**Computed band gaps of crystals of three elements**

The following 7 crystals of three elements were calculated with PBE in Quantum ESPRESSO, and the table reports their band gaps. The crystal structures used here had previously been relaxed with PBEsol. The mean atomic mass is not a calculated result but follows directly from the chemical formula.

| crystal | structure | band gap (eV) | mean atomic mass (u) |
|---|---|---|---|
| HfMoN2 | P-6m2 | 0.0 | 75.6 |
| LiNbO2 | P6_3/mmc | 1.7 | 33.0 |
| RbLiSe2 | P6_3/mmc | 1.0 | 62.6 |
| La2MgO4 | I4/mmm | 2.5 | 52.3 |
| HfTiGe2 | Pmma | 0.0 | 92.9 |
| KHgAs | P6_3mc | 0.0 | 104.9 |
| MnZn4Se5 | R3m | 0.2 | 71.1 |

There is a general tendency for the band gap to decrease as the mean atomic mass increases, with some departures from it. The trend does not hold for La2MgO4 and LiNbO2. Although the mean atomic mass of La2MgO4 is higher (52.3 u compared with 33.0 u), its band gap of 2.5 eV is larger than the 1.7 eV of LiNbO2.

Band gaps calculated with PBE are usually smaller than measured ones.